Listed below are 7 crystals of two elements with their shear modulus, formation energy and band gap. All values were computed with vdW-DF using SIESTA.

| crystal | shear modulus (GPa) | formation energy (eV/atom) | band gap (eV) |
|---|---|---|---|
| Si3N4 (P6_3/m) | 121.7 | −1.152 | 4.256 |
| Si3N4 (I-43d) | 151.7 | −1.064 | 4.117 |
| ZnO (P4_2/mnm) | 40.1 | −1.671 | 1.141 |
| ZnO (zinc blende) | 49.1 | −1.687 | 1.010 |
| ZnO (rock salt) | 78.2 | −1.583 | 0.963 |
| LiMg (CsCl type) | 18.2 | −0.079 | 0.000 |
| LiAg (CsCl type) | 19.3 | −0.268 | 0.000 |

A higher shear modulus mostly goes with a larger band gap in these crystals. The trend does not hold for ZnO (rock salt) relative to ZnO (P4_2/mnm): shear modulus 78.2 GPa against 40.1 GPa, band gap 0.963 eV against 1.141 eV. The crystal with the higher shear modulus thus has the smaller band gap.